# Crystals of two elements: calculated Debye temperature, mean nearest-neighbour distance, density and effective hole mass

The table contains 8 crystals of two elements. For each crystal it shows the Debye temperature, mean nearest-neighbour distance, density and effective hole mass, calculated with PBE in the unnamed plane-wave code.

```
crystal,elastic Debye temperature (K),mean nearest-neighbour distance (Å),density (g/cm³),hole mass (mₑ)
SnC7 (P-43m),999.90,1.7180,5.165,0.371
Si3N4 (P6_3/m),933.47,1.7450,3.130,1.036
Ge3C5 (P-43m),845.72,1.7827,5.564,0.513
B6Sb (R-3m),848.14,1.8176,4.260,0.527
TiO2 (P4_2/mnm),773.93,1.9580,4.151,3.321
HfO2 (P2_1/c),452.88,2.0865,9.850,2.481
GaP (wurtzite),425.53,2.3814,4.008,0.242
Si9Ge5 (R3m),486.59,2.3914,3.394,0.158
```

The highest Debye temperature in the table belongs to SnC7 (999.90 K), and the lowest to GaP (425.53 K). The table shows a tendency for the Debye temperature to decrease as the mean nearest-neighbour distance increases. Some crystals do not fit this tendency. Compare B6Sb and Ge3C5. B6Sb has the larger mean nearest-neighbour distance, 1.8176 Å against 1.7827 Å. Its Debye temperature, however, is higher: 848.14 K against 845.72 K.